### Calculated maximum atomic spin moments of crystals that contain manganese

The table lists the maximum atomic spin moments of 11 crystals that contain manganese, calculated with PBEsol+U in Quantum ESPRESSO. All structures had been relaxed with PBE prior to these calculations. The mean atomic mass is not a calculated quantity. It follows directly from the chemical formula.

```json
[
  {"crystal": "Cs4MnCoS4", "structure": "I222", "mean atomic mass (u)": 77.4, "max. spin moment of an atom (μB)": 4.290},
  {"crystal": "Cs2MnS2", "structure": "Ibam", "mean atomic mass (u)": 77.0, "max. spin moment of an atom (μB)": 4.311},
  {"crystal": "TiMnO3", "structure": "R3c", "mean atomic mass (u)": 30.2, "max. spin moment of an atom (μB)": 4.103},
  {"crystal": "Ba3Mn4PbO12", "structure": "P-3m1", "mean atomic mass (u)": 51.5, "max. spin moment of an atom (μB)": 2.888},
  {"crystal": "MgMnSO", "structure": "Cm", "mean atomic mass (u)": 31.8, "max. spin moment of an atom (μB)": 4.147},
  {"crystal": "MnZnCd2S4", "structure": "Cm", "mean atomic mass (u)": 59.2, "max. spin moment of an atom (μB)": 4.264},
  {"crystal": "MnZnSb2O7", "structure": "C2", "mean atomic mass (u)": 43.3, "max. spin moment of an atom (μB)": 4.145},
  {"crystal": "Ba3CaMn4O12", "structure": "P-3m1", "mean atomic mass (u)": 43.2, "max. spin moment of an atom (μB)": 2.874},
  {"crystal": "Ba3SrMn4O12", "structure": "P-3m1", "mean atomic mass (u)": 45.6, "max. spin moment of an atom (μB)": 2.877},
  {"crystal": "MnZnCd2Te4", "structure": "Cm", "mean atomic mass (u)": 106.9, "max. spin moment of an atom (μB)": 4.472},
  {"crystal": "Mn2BiCl", "structure": "P-6m2", "mean atomic mass (u)": 88.6, "max. spin moment of an atom (μB)": 4.413}
]
```

A larger maximum atomic spin moment is mostly accompanied by a higher mean atomic mass. For MgMnSO and Ba3Mn4PbO12 the trend does not hold: MgMnSO has the larger maximum atomic spin moment (4.147 μB, 2.888 μB for Ba3Mn4PbO12), and its mean atomic mass of 31.8 u is lower than the 51.5 u of Ba3Mn4PbO12.

A second exception is TiMnO3 against Ba3CaMn4O12: the maximum atomic spin moment of TiMnO3 is larger (4.103 μB against 2.874 μB), yet its mean atomic mass is lower (30.2 u against 43.2 u). Crystals that contain barium (3 in total) show a mean maximum atomic spin moment of 2.880 μB, compared with 4.268 μB for the others.